## Calculated surface energy and work function of films with (001) faces

For 6 films with (001) faces, the surface energy and work function listed here were calculated with PBEsol, using VASP.

```
crystal        crystal structure    film  surface energy (J/m²)  work function (eV)
MgPb(001)                   Pmma   5.3 Å                    0.5                 4.0
MgNb2O5(001)                Cmcm  14.7 Å                    0.7                 4.4
YP(001)                rock salt   5.6 Å                    0.8                 3.8
NiAs2(001)                  C2/c   5.2 Å                    1.2                 4.9
NiP2(001)                   Pa-3  10.8 Å                    1.2                 4.9
Ni2RuSi6(001)               Immm   5.8 Å                    1.9                 5.0
```

With 5.0 eV, Ni2RuSi6(001) has the largest work function in the table, and YP(001) has the smallest, at 3.8 eV. Where the surface energy is higher, the work function is usually larger too.

One exception is YP(001): its surface energy is higher than that of MgPb(001) (0.8 J/m² against 0.5 J/m²), yet its work function, 3.8 eV, is smaller than that of MgPb(001), 4.0 eV. For the 3 crystals that contain nickel, the work function averages 4.9 eV, whereas the other crystals average 4.1 eV.